In the following table you will find 11 crystals with the Heusler structure together with their density and lattice parameter a. All of these numbers were calculated with PBEsol in GPAW.

| crystal | density (g/cm³) | a (Å) |
|---|---|---|
| VAlOs2 | 14.229 | 5.98 |
| TiAlW2 | 12.030 | 6.25 |
| CuRh2Sn | 11.117 | 6.14 |
| CuAgPd2 | 11.036 | 6.14 |
| MnPd2Ge | 9.836 | 6.13 |
| LiCdPd2 | 9.137 | 6.23 |
| Sc2ZnPt | 8.304 | 6.54 |
| NaSrHg2 | 7.665 | 7.63 |
| Li2AgBi | 7.566 | 6.62 |
| LiSc2Rh | 4.846 | 6.49 |
| CsNa2P | 3.275 | 7.52 |

The highest density in the table belongs to VAlOs2, at 14.229 g/cm³, and the lowest to CsNa2P, at 3.275 g/cm³. On the whole, the density is lower where the lattice parameter a is larger, though not in every case. The tendency does not hold for TiAlW2 and MnPd2Ge. The lattice parameter a of TiAlW2 is 6.25 Å and that of MnPd2Ge is 6.13 Å, but the density of TiAlW2, 12.030 g/cm³, is higher than the 9.836 g/cm³ of MnPd2Ge.